The table below covers 9 crystals of space group Fm-3m. For each one it gives the mean nearest-neighbour distance and density as I computed them with AM05 in VASP.

<table>
<tr><th>crystal</th><th>mean nearest-neighbour distance (Å)</th><th>density (g/cm³)</th></tr>
<tr><td>ThC12</td><td>1.58</td><td>6.67</td></tr>
<tr><td>HfTiSn2O6</td><td>2.13</td><td>7.29</td></tr>
<tr><td>Ba2MgWO6</td><td>2.14</td><td>7.27</td></tr>
<tr><td>K2NaScF6</td><td>2.24</td><td>2.77</td></tr>
<tr><td>AlCu7</td><td>2.55</td><td>8.37</td></tr>
<tr><td>Ba2MgWS6</td><td>2.58</td><td>4.95</td></tr>
<tr><td>Cs2TiCl6</td><td>2.65</td><td>3.01</td></tr>
<tr><td>Ba2MgWSe6</td><td>2.71</td><td>6.10</td></tr>
<tr><td>NbW3</td><td>2.75</td><td>16.74</td></tr>
</table>

The density ranges from 2.77 g/cm³ for K2NaScF6 up to 16.74 g/cm³ for NbW3. As far as I can tell, the density doesn't follow the mean nearest-neighbour distance here, in either direction. Replacing one element by the next one down its group (Ba2MgWO6 7.27 g/cm³, Ba2MgWS6 4.95 g/cm³, Ba2MgWSe6 6.10 g/cm³) doesn't shift the density the same way every time. Ba2MgWSe6 and NbW3 are a good example that a similar mean nearest-neighbour distance doesn't mean a similar density. The mean nearest-neighbour distance values are 2.71 Å and 2.75 Å, the density values 6.10 g/cm³ and 16.74 g/cm³.